# Density and volume per atom computed for crystals that contain lead

For 10 crystals that contain lead, the table gives the density and volume per atom as calculated in MACE at the MACE-MPA-0 level. The column for mean atomic mass comes from the formula, not from the calculations.

| crystal | structure | density (g/cm³) | volume per atom (Å³) | mean atomic mass (u) |
|---|---|---|---|---|
| SnPb | R-3m | 9.06 | 29.9 | 163 |
| CdPb | P4/mmm | 9.56 | 27.8 | 160 |
| BaCu2PbTe4 | Imma | 6.56 | 31.1 | 123 |
| FeGePb | Ima2 | 9.96 | 18.6 | 112 |
| ZnPbSe2 | P4/mmm | 7.14 | 25.0 | 108 |
| SnPbO3 | P4mm | 8.69 | 14.3 | 75 |
| MgIrPb2O6 | Fm-3m | 9.40 | 12.8 | 73 |
| Ba3ZrPb2O9 | P-3m1 | 7.31 | 16.1 | 71 |
| TiRuPb2O6 | Pmm2 | 8.53 | 12.8 | 66 |
| Ba2Ti3PbO9 | P3m1 | 6.41 | 13.3 | 51 |

For the 5 entries that contain oxygen, the mean volume per atom comes to 13.9 Å³. The other entries average 26.5 Å³. Compared pair by pair, the crystal whose volume per atom is larger usually has the higher mean atomic mass too. The tendency does not hold for Ba2Ti3PbO9 and MgIrPb2O6. Although Ba2Ti3PbO9 has a larger volume per atom (13.3 Å³ against 12.8 Å³), its mean atomic mass of 51 u is lower than the 73 u of MgIrPb2O6.